UPET 0.3.1 was used with PET-OMAD-S to calculate the maximum zone-centre phonon frequency without LO shift and Young's modulus of 19 crystals of space group C2. The table gives the results.

```
crystal,"max. phonon at Γ, no LO shift (cm⁻¹)",Young's modulus (GPa)
Si2GeO6,1087,75.38
Si3Ge3N8,907,302.75
Si2GeSn3N8,903,174.49
V2AgBiO7,880,56.15
Ge3Sn3N8,791,124.20
Pb3As2O8,790,55.17
Cu2IN,739,34.74
Sc4AlGaN6,671,330.89
Si11Ge,501,125.43
Al2Cu2Se3S,402,74.38
AlIn4As3P2,402,74.08
Si5Ge6Pb,391,91.80
Nb4AsP3,381,227.77
SiGe4Sn,357,80.75
ScTaGa2Si2,352,121.93
Ta2SiGe3,348,265.03
W3Mo5,251,274.81
CsRbZrI3Br3,228,11.89
Ga3In5Te8,200,37.35
```

No clear trend links the Young's modulus to the maximum zone-centre phonon frequency without LO shift in these crystals. The maximum zone-centre phonon frequency without LO shift is highest for Si2GeO6 and lowest for Ga3In5Te8. The values are 1087 cm⁻¹ and 200 cm⁻¹.